**Computed maximum atomic spin moment and substitution energy across a set of point defects in crystals that contain oxygen**

Listed here are 10 point defects in crystals that contain oxygen together with their maximum atomic spin moment and substitution energy, which were obtained from PBE calculations in the unnamed code.

| crystal | crystal structure | defect | max. spin moment of an atom (μB) | substitution energy (eV) |
|---|---|---|---|---|
| V2Cd2O7 | C2/m | F-doped, cell of 33 atoms | 0.261 | 0.3 |
| Mg3ZnO4 | P2/m | Cu-doped, cell of 32 atoms | 0.586 | 2.0 |
| YTaO4 | P2_1 | H-doped, cell of 24 atoms | 0.177 | 5.0 |
| LaGd3O6 | Pm | As-doped, cell of 30 atoms | 6.800 | 5.9 |
| Sr2MgReO6 | Fm-3m | S-doped, cell of 40 atoms | 0.504 | 3.8 |
| ZrHf3O8 | P2/m | N-doped, cell of 24 atoms | 0.609 | 5.4 |
| InAg3O2 | R-3m | Ni-doped, cell of 24 atoms | 0.576 | 0.6 |
| Ta2O5 | Cmmm | As-doped, cell of 28 atoms | 0.365 | 6.6 |
| RbNaH2O2 | Pm | N-doped, +1% biaxial strain in the (001) plane, cell of 36 atoms | 0.230 | 4.8 |
| Be3CuO4 | Amm2 | Cl-doped, cell of 32 atoms | 0.483 | 1.8 |

For these entries, knowing the substitution energy does not allow the maximum atomic spin moment to be judged in any clear way. The smallest maximum atomic spin moment is found for H-doped YTaO4 (0.177 μB), the largest maximum atomic spin moment for As-doped LaGd3O6 (6.800 μB).

For each defect, the energy refers to a neutral defect and to atoms exchanged with the pure elements.